We report the formation energy, effective electron mass and minimum direct gap of 8 crystals that contain lanthanum, calculated at the PBEsol level with VASP 6.6.1.

| crystal | structure | formation energy (eV/atom) | electron mass (mₑ) | minimum direct gap (eV) |
|---|---|---|---|---|
| La2MoO6 | P-31m | -2.70 | 0.82 | 1.740 |
| La2YScO6 | P4/mmm | -3.25 | 0.78 | 1.833 |
| Ba2LaAg5O6 | C2/m | -1.40 | 0.68 | 1.190 |
| LaCrS3 | R-3c | -1.43 | 0.62 | 0.399 |
| La3ScAl2O9 | Cmmm | -3.44 | 0.55 | 3.161 |
| Ba2LaPO6 | Fm-3m | -2.86 | 0.52 | 4.127 |
| KLaGeO4 | P4/nmm | -2.42 | 0.38 | 2.025 |
| La2Si2O7 | Fd-3m | -3.02 | 0.35 | 4.081 |

The effective electron mass and the minimum direct gap broadly move in opposite directions: where the effective electron mass is larger, the minimum direct gap is mostly smaller. Compare La2MoO6 and LaCrS3: the effective electron mass is larger for La2MoO6 (0.82 mₑ against 0.62 mₑ), while the minimum direct gap of La2MoO6 is larger (1.740 eV against 0.399 eV). La2MoO6 shows the largest effective electron mass in the table, at 0.82 mₑ, while La2Si2O7 shows the smallest, at 0.35 mₑ.